### Lattice parameter a, density and minimum direct gap computed for crystals of space group R-3m that contain nitrogen

For 17 crystals of space group R-3m that contain nitrogen we calculated the lattice parameter a, density and minimum direct gap with HSE06, using VASP, and the results are collected in the table below. The column of mean atomic masses is derived from the formulas, not from the calculations.

| crystal | a (Å) | density (g/cm³) | mean atomic mass (u) | minimum direct gap (eV) |
|---|---|---|---|---|
| CdCN2 | 3.5779 | 4.715 | 38 | 3.67 |
| LiN3 | 3.2915 | 1.820 | 12 | 5.68 |
| ScGaN2 | 3.1093 | 5.719 | 36 | 4.22 |
| YGaN2 | 3.2719 | 6.541 | 47 | 3.17 |
| ZnSnN2 | 3.1612 | 7.893 | 53 | 2.15 |
| KN3 | 4.2220 | 1.612 | 20 | 5.66 |
| Li4IN | 3.8394 | 3.032 | 28 | 2.92 |
| Li4BrN | 3.6959 | 2.498 | 20 | 2.99 |
| ZnGeN2 | 2.9472 | 7.286 | 42 | 2.46 |
| Li4NF | 3.4313 | 1.705 | 10 | 1.94 |
| SrZrN2 | 3.3631 | 5.938 | 52 | 1.72 |
| ZnCN2 | 3.2692 | 4.048 | 26 | 4.70 |
| MgZrN2 | 3.2036 | 5.247 | 36 | 3.22 |
| CaHfN2 | 3.2681 | 7.934 | 62 | 2.35 |
| MgHfN2 | 3.1688 | 8.648 | 58 | 3.52 |
| HfZnN2 | 3.1942 | 10.203 | 68 | 3.84 |
| ZnSiN2 | 2.8127 | 5.931 | 30 | 4.38 |

The density and the lattice parameter a broadly move in opposite directions: a higher density usually comes with a smaller lattice parameter a. CaHfN2 and ScGaN2 go against this tendency: with a density of 7.934 g/cm³, CaHfN2 exceeds ScGaN2 (5.719 g/cm³) in this respect, yet its lattice parameter a, 3.2681 Å, is larger than that of ScGaN2, 3.1093 Å. A further case is HfZnN2 compared with ZnSiN2: the density of HfZnN2 is higher (10.203 g/cm³ against 5.931 g/cm³), and still its lattice parameter a of 3.1942 Å is larger than the 2.8127 Å found for ZnSiN2. Along ZnCN2 3.2692 Å, ZnSiN2 2.8127 Å, ZnGeN2 2.9472 Å, ZnSnN2 3.1612 Å, with only one element changing down its group, the lattice parameter a shows no monotonic trend.